The table below lists the density of states near the Fermi level, distance to the site's neighbours and change in volume per atom of 13 point defects in crystals that contain zirconium, calculated with PBEsol in GPAW.

| crystal | crystal structure | defect | DOS within 0.4 eV of the Fermi level (states/eV per atom) | mean distance to neighbours (Å) | change in volume (%) |
|---|---|---|---|---|---|
| ZrV2 | cubic Laves | 25% Hf | 1.737 | 3.03 | -0.3 |
| Zr3Ag | P4/mmm | 16.7% Sc, −1% biaxial strain in the (001) plane | 1.301 | 3.07 | 0.7 |
| Zr2Rh | I4/mcm | Au-doped, cell of 24 atoms | 1.227 | 2.83 | 0.8 |
| Zr | P6/mmm | 11.1% Ti | 1.088 | 3.07 | -2.6 |
| Zr3Tl | Pm-3n | Bi-doped, cell of 32 atoms | 1.045 | 3.13 | 0.3 |
| ZrNi5 | F-43m | 20% Ag | 0.698 | 2.83 | 6.3 |
| ZrAu2 | I4/mmm | Cd-doped, cell of 27 atoms | 0.553 | 2.93 | 0.6 |
| ZrTa2C3 | C2/m | 12.5% W | 0.317 | 2.23 | -0.7 |
| ZrHfSeC | R3m | 25% P, −2.4% biaxial strain in the (0001) plane | 0.272 | 2.70 | -1.3 |
| ZrN | Cmcm | 25% C, −1.5% biaxial strain in the (11-20) plane | 0.261 | 2.27 | 1.2 |
| ZrTiC2 | R-3m | Mg-doped, cell of 28 atoms | 0.258 | 2.30 | 1.2 |
| CaLi2ZrAs4 | P4mm | 25% Mg | 0.257 | 2.66 | 1.7 |
| ZrCuSiAs | P4/nmm | P-doped, cell of 32 atoms | 0.191 | 2.56 | -0.7 |

With 3.13 Å, the distance to the site's neighbours of Bi-doped Zr3Tl is the largest in this table. The distance to the site's neighbours of ZrTa2C3 with 12.5% W, 2.23 Å, is the smallest. Crystals with a larger distance to the site's neighbours tend to have a higher density of states near the Fermi level as well. One exception is CaLi2ZrAs4 with 25% Mg, whose distance to the site's neighbours of 2.66 Å is larger than the 2.23 Å of ZrTa2C3 with 12.5% W, whilst its density of states near the Fermi level, 0.257 states/eV per atom, is lower than 0.317 states/eV per atom. The 3 crystals that contain carbon have a mean distance to the site's neighbours of 2.41 Å, the others one of 2.84 Å.